This table gives density and volume per atom for 11 crystals that contain palladium. None of these values are measured. They come from PBEsol calculations carried out in VASP 6.6.1.

| crystal | density (g/cm³) | volume per atom (Å³) |
|---|---|---|
| LiAg3Pd2H4 (Amm2) | 8.6 | 10.61 |
| Co6NiPdSi8 (R3) | 7.0 | 11.01 |
| PdO (P4_2/mmc) | 8.3 | 12.29 |
| Ni2PdPtSi2Ge2 (Pm) | 9.2 | 13.94 |
| CoCuAgPd (P3m1) | 9.4 | 14.81 |
| Pd4Si3Ge (Pmc2_1) | 8.1 | 14.86 |
| PdRuGe (P4/nmm) | 10.3 | 15.02 |
| AgAu4Pd (P-6m2) | 16.5 | 16.77 |
| Cd3PdN (Pm-3m) | 8.7 | 17.56 |
| SrPd2BiP (I4mm) | 8.4 | 21.27 |
| Ca2CdPd2 (Immm) | 6.1 | 22.06 |

Looking at the volume per atom column, the largest value is 22.06 Å³ for Ca2CdPd2 and the smallest is 10.61 Å³ for LiAg3Pd2H4. The density and the volume per atom do not appear to be related in any clear way for these crystals. To obtain the density, divide the mean atomic mass by the volume per atom. If the mass is given in u and the volume in Å³, a factor of 1.6605 converts the result to g/cm³.